# Calculation record: volume per atom, Debye temperature, Poisson's ratio and longitudinal speed of sound of crystals that contain copper

The following table holds the volume per atom, Debye temperature, Poisson's ratio and longitudinal speed of sound of 18 crystals that contain copper. The values come from calculations in the unnamed plane-wave code with r2SCAN.

```
crystal        structure  volume per atom (Å³)  elastic Debye temperature (K)  Poisson's ratio  longitudinal speed of sound (km/s)
CuSi2P3             Imm2                 17.85                         555.00             0.25                                7.60
Al3Cu         Cu3Au type                 14.68                         451.26             0.31                                6.37
Sc2InCu3O6          C2/m                 13.06                         412.17             0.36                                6.25
ScIn2Cu3O6          C2/m                 13.39                         374.13             0.37                                5.82
BeCu3S4            P-43m                 16.50                         372.63             0.34                                5.76
Sr3Cu2PbO6           P-1                 14.62                         379.46             0.29                                5.17
Ni3Cu3Sn2          P-6m2                 13.19                         346.14             0.34                                4.94
GaCdCuS3              Cm                 20.66                         297.86             0.33                                4.88
Ni2CuSn3            R-3c                 17.44                         307.11             0.31                                4.59
TaCu3S4            I-42m                 18.69                         257.78             0.38                                4.57
Y4InCu3            Im-3m                 22.58                         298.10             0.26                                4.49
BaCu2S2           I4/mmm                 19.11                         294.72             0.31                                4.49
CuIr2             I4/mcm                 13.60                         254.75             0.40                                4.39
BaCuGe3             Fmm2                 21.19                         298.09             0.24                                4.29
InCuTeS               P1                 25.46                         231.55             0.32                                4.01
Cu4BrCl3           P-43m                 20.03                         184.62             0.41                                3.87
Ga2CuAgTe3Se          P1                 27.49                         217.86             0.31                                3.78
Cd3Cu         Cu3Au type                 18.33                         168.42             0.40                                3.26
```

Ordering the crystals by longitudinal speed of sound shows that the Debye temperature is generally higher where the longitudinal speed of sound is higher. The tendency does not hold for TaCu3S4 compared with BaCuGe3. Although the longitudinal speed of sound of TaCu3S4 is higher, at 4.57 km/s against 4.29 km/s, its Debye temperature of 257.78 K is lower than the 298.09 K of BaCuGe3.